Calculated density and lattice parameter a for 6 crystals of the CsCl type that contain mercury follow. Method: PET-MAD-S 1.6, program: UPET. Unlike the other columns, mean atomic mass is fixed by the formula.

| crystal | density (g/cm³) | a (Å) | mean atomic mass (u) |
|---|---|---|---|
| LuHg | 13.156 | 3.619 | 187.8 |
| LaHg | 9.503 | 3.900 | 169.8 |
| YHg | 9.370 | 3.716 | 144.7 |
| CuHg | 13.534 | 3.188 | 132.1 |
| CaHg | 7.518 | 3.760 | 120.3 |
| LiHg | 9.617 | 3.297 | 103.8 |

In most pairs of crystals, the one with the larger lattice parameter a has the lower density. Compare LuHg and LiHg: lattice parameter a is 3.619 Å and 3.297 Å, density is 13.156 g/cm³ and 9.617 g/cm³. So LuHg has the larger lattice parameter a but the higher density. The largest lattice parameter a in the table belongs to LaHg (3.900 Å), the smallest to CuHg (3.188 Å).